Here are 9 films that contain titanium. For each one we give the density of states near the Fermi level and work function, calculated with PBE in GPAW with local orbitals. We did not relax the structures with the same method. That step was done with PBEsol.

```json
[
  {"crystal": "TiTaW2(010)", "crystal structure": "–", "film": "9 Å, Ti at the surface", "DOS within 0.2 eV of the Fermi level (states/eV per atom)": 1.284, "work function (eV)": 4.564},
  {"crystal": "TiCo(110)", "crystal structure": "–", "film": "12 Å, Ti at the surface", "DOS within 0.2 eV of the Fermi level (states/eV per atom)": 0.971, "work function (eV)": 4.127},
  {"crystal": "Ti2O(11-20)", "crystal structure": "CdI2 type", "film": "4.4 Å", "DOS within 0.2 eV of the Fermi level (states/eV per atom)": 0.968, "work function (eV)": 3.232},
  {"crystal": "TiAl(11-20)", "crystal structure": "WC type", "film": "8.5 Å", "DOS within 0.2 eV of the Fermi level (states/eV per atom)": 0.898, "work function (eV)": 3.368},
  {"crystal": "Ti5Al2Ge8(010)", "crystal structure": "–", "film": "11 Å, Al at the surface", "DOS within 0.2 eV of the Fermi level (states/eV per atom)": 0.699, "work function (eV)": 4.398},
  {"crystal": "TiAlCuIr(110)", "crystal structure": "–", "film": "8 Å, Ti at the surface", "DOS within 0.2 eV of the Fermi level (states/eV per atom)": 0.645, "work function (eV)": 4.199},
  {"crystal": "TiSi(010)", "crystal structure": "Cmmm", "film": "16.5 Å", "DOS within 0.2 eV of the Fermi level (states/eV per atom)": 0.628, "work function (eV)": 3.554},
  {"crystal": "HfTiSi3Ge(100)", "crystal structure": "C2", "film": "6.5 Å", "DOS within 0.2 eV of the Fermi level (states/eV per atom)": 0.544, "work function (eV)": 4.131},
  {"crystal": "TiGe2(010)", "crystal structure": "–", "film": "11 Å, Ge at the surface", "DOS within 0.2 eV of the Fermi level (states/eV per atom)": 0.514, "work function (eV)": 4.556}
]
```

- There is no clear link between the work function and the density of states near the Fermi level here.
- Among the crystals that contain germanium, 3 in all, the mean density of states near the Fermi level is 0.586 states/eV per atom. Among the others it is 0.899 states/eV per atom.
- The highest density of states near the Fermi level belongs to TiTaW2(010) (1.284 states/eV per atom). The lowest density of states near the Fermi level belongs to TiGe2(010) (0.514 states/eV per atom).